Crystals with the antifluorite structure: Grüneisen parameter, transverse speed of sound and entropy at 298 K

Below are Grüneisen parameter, transverse speed of sound and entropy at 298 K of 10 crystals with the antifluorite structure. All values were calculated in VASP with PBE.

| crystal | Grüneisen parameter at 300 K | transverse speed of sound (km/s) | entropy at 298 K (J/(K·mol of atoms)) |
|---|---|---|---|
| Na2S | 1.346 | 3.153 | 32.43 |
| Be2C | 1.301 | 9.669 | 6.50 |
| Mg2Ge | 1.397 | 3.749 | 30.28 |
| Ir2P | 2.732 | 2.447 | 31.45 |
| Al2Cu | 1.581 | 3.664 | 26.47 |
| Al2Pt | 1.588 | 2.221 | 30.15 |
| Li2S | 1.284 | 4.483 | 20.35 |
| Ru2P | 2.085 | 2.400 | 30.21 |
| Be2B | 1.125 | 7.516 | 9.07 |
| Al2Au | 1.734 | 2.262 | 31.21 |

In most cases a crystal with a larger Grüneisen parameter has a lower transverse speed of sound. Compared with Al2Pt, Ir2P has the larger Grüneisen parameter (2.732 against 1.588), yet its transverse speed of sound of 2.447 km/s is higher than the 2.221 km/s of Al2Pt.